For 9 point defects in crystals that contain molybdenum, the distance to the site's neighbours, change in volume per atom and substitution energy were calculated with r2SCAN+D3(BJ), using the unnamed code, and are given below.

| crystal | crystal structure | defect | mean distance to neighbours (Å) | change in volume (%) | substitution energy (eV) |
|---|---|---|---|---|---|
| MoS2 | R3m | I-doped, cell of 48 atoms | 2.774 | 2.4 | 2.362 |
| Mo4Te3S5 | P3m1 | Ta-doped, cell of 48 atoms | 2.731 | 0.0 | −0.007 |
| WMoS4 | P-3m1 | Br-doped, cell of 48 atoms | 2.643 | 0.4 | 2.066 |
| MoSeS | P-6m2 | Sb-doped, cell of 24 atoms | 2.548 | 4.0 | 4.893 |
| W2Mo2Te5Se3 | Pm | As-doped, cell of 24 atoms | 2.537 | −2.3 | 0.551 |
| Mo4TeSe4S3 | Pm | As-doped, cell of 24 atoms | 2.523 | −1.0 | 1.474 |
| MoSe2 | P6_3/mmc | Ni-doped, cell of 24 atoms | 2.463 | 0.2 | 3.703 |
| NbMoS4 | Cm | P-doped, cell of 36 atoms | 2.423 | −0.3 | 2.024 |
| W3MoS8 | P-6m2 | P-doped, cell of 36 atoms | 2.406 | −0.3 | 1.966 |

- The largest change in volume per atom in the table, 4.0 %, was found for Sb-doped MoSeS. The smallest, −2.3 %, was found for As-doped W2Mo2Te5Se3.
- Crystals with a higher substitution energy mostly had a larger change in volume per atom as well.
- One counterexample was As-doped Mo4TeSe4S3, whose substitution energy of 1.474 eV was higher than that of Ta-doped Mo4Te3S5, at −0.007 eV. Its change in volume per atom, −1.0 %, was nevertheless smaller than the 0.0 % found for Ta-doped Mo4Te3S5.
- A mean change in volume per atom of −1.1 % was found for the 3 crystals that contain tellurium, compared with 1.1 % for the remaining ones.